Below are 17 crystals that contain germanium. The electronic permittivity, mean nearest-neighbour distance and maximum zone-centre phonon frequency without LO shift shown for them are r2SCAN results from the unnamed code.

| crystal | structure | electronic relative permittivity | mean nearest-neighbour distance (Å) | max. phonon at Γ, no LO shift (cm⁻¹) |
|---|---|---|---|---|
| LiGeBO4 | I-4 | 2.87 | 1.587 | 924.1 |
| Ga2SiGeO7 | Cm | 3.32 | 1.710 | 1062.5 |
| GeO2 | P3_121 | 2.95 | 1.742 | 944.0 |
| SiGeSn2O8 | I-4m2 | 3.82 | 1.751 | 969.7 |
| SiGe5N8 | I-4 | 5.13 | 1.804 | 886.5 |
| Sc2Ge2O7 | C2/m | 3.58 | 1.804 | 1032.2 |
| Mg2SiGeO6 | R3 | 3.20 | 1.847 | 755.5 |
| Si4GeC5 | I-4 | 6.75 | 1.893 | 857.9 |
| TiGeO4 | I-4m2 | 4.86 | 1.894 | 761.8 |
| ZnGa2GeN4 | I-42m | 5.56 | 1.906 | 733.6 |
| HfGeO4 | Cmmm | 4.32 | 1.931 | 820.1 |
| CdGeO3 | R-3 | 4.20 | 1.948 | 704.0 |
| La2MgGeO6 | R-3 | 4.38 | 2.019 | 725.4 |
| Cs2GeF6 | Fm-3m | 2.01 | 2.118 | 598.6 |
| GeSnS4 | I-4 | 5.20 | 2.254 | 391.6 |
| GeSe2 | C222_1 | 6.92 | 2.370 | 294.9 |
| GeSe2 | I-42d | 6.52 | 2.372 | 293.7 |

Now compare the mean nearest-neighbour distance with the maximum zone-centre phonon frequency without LO shift. Crystals whose mean nearest-neighbour distance is larger mostly have a lower maximum zone-centre phonon frequency without LO shift. This is a tendency, not a strict rule. Not every pair follows this. For Sc2Ge2O7, the mean nearest-neighbour distance is 1.804 Å, above the 1.587 Å of LiGeBO4. But the maximum zone-centre phonon frequency without LO shift of Sc2Ge2O7 is 1032.2 cm⁻¹, which is higher than the 924.1 cm⁻¹ of LiGeBO4. Now split the table. 10 crystals contain oxygen. Their mean maximum zone-centre phonon frequency without LO shift is 869.9 cm⁻¹. The others average 579.5 cm⁻¹.